# Computed energy above the bulk and band gap for a set of sheets that contain selenium

This section turns to 18 sheets that contain selenium, whose energy above the bulk and band gap were computed with r2SCAN+D3(BJ) as implemented in GPAW 26.7.0 and are listed in the table that follows.

| crystal | form | energy above the bulk (J/m²) | band gap (eV) |
|---|---|---|---|
| NbMoSe4 | 2 layers | 0.500 | 0.0 |
| NbW3SeS7 | 2 layers | 0.495 | 0.0 |
| VSe2 | 5 layers | 0.481 | 0.0 |
| WMo3Se4S4 | single layer | 0.466 | 1.7 |
| ZrTaSe2S2 | 3 layers | 0.445 | 0.0 |
| TiSeS | 3 layers | 0.438 | 0.0 |
| MoSe2 | 4 layers | 0.436 | 0.0 |
| W2SnSe2S4 | 2 layers | 0.418 | 0.5 |
| TiPt2Se4S2 | single layer | 0.407 | 0.8 |
| As2Se3 | 3 layers | 0.351 | 1.8 |
| TaSnSe2S2 | 2 layers | 0.336 | 0.0 |
| GaSb3Te2SeS3 | 2 layers | 0.334 | 0.2 |
| GeSn2Se5S | 3 layers | 0.332 | 0.7 |
| GeAsSe | 3 layers | 0.310 | 2.1 |
| SnSe2 | single layer | 0.293 | 1.1 |
| Ga2In4TeSe5 | 2 layers | 0.267 | 1.3 |
| Ga4In2Se3S3 | 2 layers | 0.266 | 1.9 |
| Ga4TeSe3 | single layer | 0.242 | 2.1 |

- Within this set, NbMoSe4 has the highest energy above the bulk, at 0.500 J/m², whereas Ga4TeSe3 has the lowest energy above the bulk, at 0.242 J/m².
- In most cases, a crystal whose band gap is larger than that of another has the lower energy above the bulk of the two, though some pairs depart from this pattern.
- An exception can be seen in WMo3Se4S4 compared with TaSnSe2S2, since WMo3Se4S4 has a larger band gap (1.7 eV as opposed to 0.0 eV) but a higher energy above the bulk (0.466 J/m² as opposed to 0.336 J/m²).
- Taken as a group, the 4 crystals that contain gallium show a mean energy above the bulk of 0.277 J/m², compared with 0.408 J/m² for the others.